Results for crystals that contain magnesium: bulk modulus, band gap and shear modulus

Each row gives bulk modulus, band gap and shear modulus for one of 8 crystals that contain magnesium. The values come from PBE calculations in GPAW 26.7.0.

| crystal | structure | bulk modulus (GPa) | band gap (eV) | shear modulus (GPa) |
|---|---|---|---|---|
| CaMgRh4O8 | F-43m | 158.66 | 1.0 | 39 |
| MgTe | rock salt | 46.58 | 0.4 | 31 |
| LiMgCdPd | F-43m | 66.50 | 0.0 | 24 |
| Mg2ZnAg | Heusler | 57.57 | 0.0 | 23 |
| MgAl | WC type | 51.99 | 0.0 | 22 |
| MgS | zinc blende | 55.82 | 3.4 | 20 |
| MgHg2Te2Se | P3m1 | 36.03 | 0.0 | 13 |
| Mg4PI5 | P-62m | 21.63 | 1.2 | 8 |

We find no clear trend of the shear modulus with the band gap in this set. The calculations say nothing about whether each crystal can be made. Some of them exist only on paper.